**Calculated bulk modulus and birefringence of crystals of space group R3**

The table below gives the bulk modulus and birefringence of 13 crystals of space group R3, as calculated with PBEsol in VASP.

| crystal | bulk modulus (GPa) | birefringence, extraordinary less ordinary index |
|---|---|---|
| ZnSnBi2O6 | 103.19 | -0.10 |
| NaTiSnBiO6 | 142.26 | -0.22 |
| Y3GaO6 | 151.62 | -0.06 |
| MgTiZnSnO6 | 156.64 | -0.21 |
| Mg2HfTiO6 | 163.17 | -0.21 |
| MgZnGeSnO6 | 166.11 | -0.08 |
| ScAl2BiO6 | 168.50 | -0.02 |
| Lu2GaInO6 | 170.24 | -0.07 |
| LuAl2InO6 | 171.21 | -0.06 |
| Cd2SiGeO6 | 175.78 | 0.06 |
| ScAlIn2O6 | 184.50 | -0.08 |
| LuAl3O6 | 201.20 | -0.03 |
| MgZnSi2O6 | 201.72 | 0.00 |

Where the bulk modulus is higher, the birefringence is mostly higher too. Against this tendency, ScAlIn2O6 has a higher bulk modulus than ScAl2BiO6 (184.50 GPa against 168.50 GPa) and still a lower birefringence (-0.08 against -0.02). The bulk modulus is almost equal for Mg2HfTiO6 (163.17 GPa) and MgZnGeSnO6 (166.11 GPa), whereas the birefringence differs clearly, at -0.21 against -0.08. These results say nothing about whether each crystal can be made, and some of the crystals exist only on paper.